Calculated values of effective electron mass and density for crystals that contain germanium

Listed below are 10 crystals that contain germanium. For each, the effective electron mass and density were obtained by calculation with PBE in VASP 6.6.1.

```
crystal       structure  electron mass (mₑ)  density (g/cm³)
ScNbGe2O6          Amm2               1.100              4.5
Ti3GeO8            Cmmm               0.861              4.6
CaMoGeO6           P312               0.783              4.4
GeO2               C2/c               0.482              3.5
Y2GeO5             C2/c               0.468              4.7
GePN3              Amm2               0.449              4.0
GeSnO3             Amm2               0.358              5.7
ZrSi2GeSn2N8         Pm               0.302              4.8
Zn4Si2GeSnN8         P1               0.221              5.5
SiGeSn2O8          P2/m               0.211              6.0
```

The effective electron mass ranges from 0.211 mₑ for SiGeSn2O8 to 1.100 mₑ for ScNbGe2O6. Crystals with a higher density tend to have a smaller effective electron mass. A counterexample is provided by ScNbGe2O6 and GeO2. The density is 4.5 g/cm³ for ScNbGe2O6 and 3.5 g/cm³ for GeO2, so that of ScNbGe2O6 is higher. The effective electron mass is 1.100 mₑ for ScNbGe2O6 and 0.482 mₑ for GeO2, so that of ScNbGe2O6 is larger. Of the crystals listed, 4 contain tin. Their mean effective electron mass is 0.273 mₑ, while that of the others is 0.691 mₑ.